Calculated band gaps of crystals of space group R-3m that contain nitrogen

The table below lists the band gaps of 19 crystals of space group R-3m that contain nitrogen, as I calculated them with LDA in CP2K 2026.2. For the structures I relied on a prior relaxation with PBE. The mean atomic mass is listed for reference and follows from the formula alone. Calculated with LDA, band gaps are usually smaller than those found in measurements.

| crystal | band gap (eV) | mean atomic mass (u) |
|---|---|---|
| Si5CN8 | 0.000 | 18.9 |
| TiSi5N8 | 0.748 | 21.5 |
| ZrSi5N8 | 1.412 | 24.6 |
| V3Al3N8 | 0.263 | 24.7 |
| Sc3AlN4 | 0.145 | 27.2 |
| Ti4CN3 | 0.000 | 30.7 |
| GaAlN2 | 1.856 | 31.2 |
| Y2Sc2Al3N7 | 0.242 | 31.9 |
| Sc8AlInN10 | 0.202 | 32.1 |
| Sc6InN7 | 0.188 | 34.5 |
| Ti2PN | 0.000 | 35.2 |
| Al3In2N5 | 1.827 | 38.1 |
| InAlN2 | 1.544 | 42.5 |
| Zr3TiN4 | 0.000 | 47.2 |
| Zr4C3N | 0.000 | 51.9 |
| GaInN2 | 0.165 | 53.1 |
| LaY4N5 | 0.000 | 56.5 |
| Y3In2N5 | 1.366 | 56.6 |
| Mn3SnN | 0.000 | 59.5 |

For the crystals that contain carbon, 3 in all, the band gap averages 0.000 eV, while the others average 0.622 eV. In these data the mean atomic mass shows no clear dependence on the band gap.